Collected below are the change in volume per atom and maximum atomic spin moment of 14 point defects in crystals that contain lanthanum, obtained from r2SCAN calculations carried out with VASP.

```
crystal   crystal structure                      defect  change in volume (%)  max. spin moment of an atom (μB)
LaCoO3                 R-3c  Sn-doped, cell of 40 atoms                  5.41                             2.767
LaTaO4               Cmc2_1                     6.25% P                  3.92                             0.326
La2Si2O7             P2_1/m                      25% Bi                  3.51                             0.274
LaB2ClO4                P-1  Ge-doped, cell of 32 atoms                  3.35                             0.348
LaYP2O8               I-4m2                      25% Ge                  3.17                             0.121
LaAlO3                 Imma                    12.5% Zn                  1.74                             0.114
La3ScO6                Amm2                     8.33% F                  1.20                             0.161
LaY2AlO6                 R3                     8.33% N                  0.83                             0.535
CsLaS2                 R-3m   P-doped, cell of 28 atoms                  0.72                             0.320
LaVO4              I4_1/amd                     4.17% N                  0.58                             0.564
La2O3                 P-3m1  Sr-doped, cell of 30 atoms                  0.39                             0.087
LaBr3                P6_3/m   S-doped, cell of 24 atoms                 -0.50                             0.497
LaNbO4                 C2/c  Ca-doped, cell of 24 atoms                 -1.78                             0.109
LaB3O6                 C2/c  Hf-doped, cell of 40 atoms                 -2.68                             0.709
```

In this set, knowing the maximum atomic spin moment of a crystal says little about its change in volume per atom. Within this set, Sn-doped LaCoO3 shows the largest change in volume per atom and Hf-doped LaB3O6 the smallest.